## Mean nearest-neighbour distance, maximum zone-centre phonon frequency without LO shift, bulk modulus and elastic constant C44 of crystals that contain silicon

The mean nearest-neighbour distance, maximum zone-centre phonon frequency without LO shift, bulk modulus and elastic constant C44 given here for 12 crystals that contain silicon were calculated, with PBEsol as the method and CP2K as the code.

```
crystal  structure  mean nearest-neighbour distance (Å)  max. phonon at Γ, no LO shift (cm⁻¹)  bulk modulus (GPa)  C44 (GPa)
SiPb3        P-4m2                                2.835                                263.07                  34        8.0
NiSi2     fluorite                                2.336                                338.65                 157       74.7
NiRuSi4     P4/mmm                                2.363                                397.62                 167       68.2
FeNiSi4     P4/mmm                                2.311                                399.42                 180       89.7
TiNiSi2     P4/mmm                                2.580                                407.62                 167       47.5
W2SiGe       P-6m2                                2.523                                438.38                 215      199.3
CoSi         P2_13                                2.303                                442.25                 234      130.1
HfSiS4    I4_1/amd                                2.207                                578.64                  95       49.5
W2SiB        P-6m2                                2.331                                703.75                 266      202.6
TiSiC2        P3m1                                1.917                                718.54                 179       70.8
ZnSiN2        P3m1                                1.784                                989.07                 182       71.7
TiSiO4       F-43m                                1.658                               1062.81                 114       33.5
```

Of all entries, W2SiB has the highest elastic constant C44 (202.6 GPa), while SiPb3 has the lowest (8.0 GPa). The elastic constant C44 and the bulk modulus broadly follow each other in this table: where one is higher, the other is mostly higher. An example that does not fit is NiSi2, whose elastic constant C44 (74.7 GPa) is higher than that of TiSiC2 (70.8 GPa), although its bulk modulus (157 GPa) is lower than that of TiSiC2 (179 GPa).